# Crystals that contain rubidium: density and volume per atom

We consider 10 crystals that contain rubidium. Their density and volume per atom, given in the table, are results of PBE calculations carried out in the unnamed plane-wave code. The mean atomic mass requires no calculation of the kind described above, since it is fixed by the formula.

```json
[
  {"crystal": "Rb3Pt (Cu3Au type)", "density (g/cm³)": 4.60, "volume per atom (Å³)": 40.7, "mean atomic mass (u)": 112.87},
  {"crystal": "RbBr (rock salt)", "density (g/cm³)": 3.18, "volume per atom (Å³)": 43.2, "mean atomic mass (u)": 82.69},
  {"crystal": "Rb2Si (P4_2/mnm)", "density (g/cm³)": 2.06, "volume per atom (Å³)": 53.5, "mean atomic mass (u)": 66.34},
  {"crystal": "Rb2Na (cubic Laves)", "density (g/cm³)": 1.38, "volume per atom (Å³)": 77.8, "mean atomic mass (u)": 64.64},
  {"crystal": "Rb3Ag (Cu3Au type)", "density (g/cm³)": 2.62, "volume per atom (Å³)": 57.8, "mean atomic mass (u)": 91.07},
  {"crystal": "Rb2Mg (I4/mcm)", "density (g/cm³)": 1.81, "volume per atom (Å³)": 59.8, "mean atomic mass (u)": 65.08},
  {"crystal": "Rb3Sr (I4/mmm)", "density (g/cm³)": 1.77, "volume per atom (Å³)": 80.7, "mean atomic mass (u)": 86.01},
  {"crystal": "RbPt3 (P6_3/mmc)", "density (g/cm³)": 10.01, "volume per atom (Å³)": 27.8, "mean atomic mass (u)": 167.68},
  {"crystal": "RbAl4H5 (I4/mmm)", "density (g/cm³)": 1.90, "volume per atom (Å³)": 17.4, "mean atomic mass (u)": 19.84},
  {"crystal": "RbAg3 (Cu3Au type)", "density (g/cm³)": 6.62, "volume per atom (Å³)": 25.7, "mean atomic mass (u)": 102.27}
]
```

A general tendency may be observed here: the higher the mean atomic mass, the higher, as a rule, the density. The tendency does not hold in every case. Compare Rb3Sr and Rb2Si: the former has the higher mean atomic mass (86.01 u against 66.34 u), but its density is lower (1.77 g/cm³ against 2.06 g/cm³). The atoms of Rb3Sr occupy 80.7 Å³ each, compared with 53.5 Å³ for those of Rb2Si. This difference in volume is what makes Rb3Sr less dense than Rb2Si, even though its atoms are heavier on average. The highest density in the table belongs to RbPt3 (10.01 g/cm³), the lowest to Rb2Na (1.38 g/cm³).

It is known that PBE slightly overestimates volumes, which makes the calculated densities slightly too low.